The table below lists the density and mean nearest-neighbour distance of 16 crystals that contain silicon, calculated with PET-MAD-S 1.6 in UPET 0.3.1. The mean atomic mass in the table is not a calculated result but follows directly from the chemical formula.

| crystal | density (g/cm³) | mean atomic mass (u) | mean nearest-neighbour distance (Å) |
|---|---|---|---|
| SrCaSi (Pnma) | 2.852 | 51.9 | 3.1064 |
| SiGe5 (P3m1) | 4.833 | 65.2 | 2.4288 |
| ZrBeSi (P6_3/mmc) | 4.893 | 42.8 | 2.3689 |
| Ti3Mo3Si4 (Amm2) | 6.191 | 54.4 | 2.4741 |
| Si8GeC7 (Pm) | 3.344 | 23.8 | 1.8604 |
| Zr2TaNbSi4 (Pmmm) | 6.926 | 71.1 | 2.6247 |
| ZrSi4C5 (Imm2) | 3.845 | 26.4 | 1.9081 |
| TiNiSi2 (Pmn2_1) | 5.292 | 40.7 | 2.4138 |
| Si12Ge3Sn (R3m) | 3.261 | 42.1 | 2.3806 |
| Ti3NiSi4 (Pm) | 4.643 | 39.3 | 2.4133 |
| Si7Ge9 (Pm) | 4.086 | 53.1 | 2.3891 |
| Si3P4 (P31c) | 2.390 | 29.7 | 2.2330 |
| ZnSiCl6 (R-3) | 3.117 | 38.3 | 2.2642 |
| Na2CdSi (F-43m) | 3.787 | 46.6 | 2.9834 |
| Sc2AlGaSiO8 (Cm) | 4.214 | 26.4 | 1.8616 |
| Zr8Si7Ge (C2/m) | 5.562 | 62.4 | 2.6985 |

- The largest mean nearest-neighbour distance in the table belongs to SrCaSi (3.1064 Å), the smallest to Si8GeC7 (1.8604 Å).
- The table shows a tendency for the mean atomic mass to be higher in crystals whose mean nearest-neighbour distance is larger.
- The trend does not hold for SrCaSi and SiGe5. Although the mean nearest-neighbour distance of SrCaSi is larger, at 3.1064 Å compared with 2.4288 Å, its mean atomic mass is lower: 51.9 u against 65.2 u.
- A further exception is Ti3NiSi4 against ZrBeSi: its mean nearest-neighbour distance is larger (2.4133 Å against 2.3689 Å), yet its mean atomic mass is lower (39.3 u against 42.8 u).
- SiGe5 and Ti3NiSi4 have nearly the same mean nearest-neighbour distance, 2.4288 Å and 2.4133 Å, but clearly different values of mean atomic mass, 65.2 u and 39.3 u.